Each row of the table below is one of 18 crystals of space group F-43m. The columns give the effective electron mass and band gap, which we calculated with PBEsol in VASP 6.6.1.

```
crystal,electron mass (mₑ),band gap (eV)
MgZnAl4O8,0.36,4.420
TiCO4,2.54,3.496
Si5GeN8,0.41,3.415
HfSi4GeN8,0.31,2.986
Mg4ZrSnO8,0.32,2.577
MgAl4HgO8,0.29,2.433
NaLiAg6I8,0.21,1.741
CsLiMoS4,3.11,1.544
CsKAgBiBr6,0.28,1.083
CaTaBiO6,0.28,1.069
MgTiGaIr,0.90,1.013
Hf5SiN8,0.27,0.973
NaYCo4O8,0.99,0.858
MgZrInIr,1.06,0.758
Mg4TeO7,0.29,0.714
MgZnAl4Te8,0.60,0.622
AlInAs2,0.05,0.595
TiZnGaIr,1.64,0.334
```

Of all the crystals, MgZnAl4O8 had the largest band gap (4.420 eV), while TiZnGaIr had the smallest (0.334 eV). We looked for a trend between the band gap and the effective electron mass and did not find one in this table. We split the table into two groups. The 3 crystals that contain iridium had a mean band gap of 0.702 eV, and the rest had a mean of 1.902 eV. Band gaps from PBEsol usually fall below the measured values.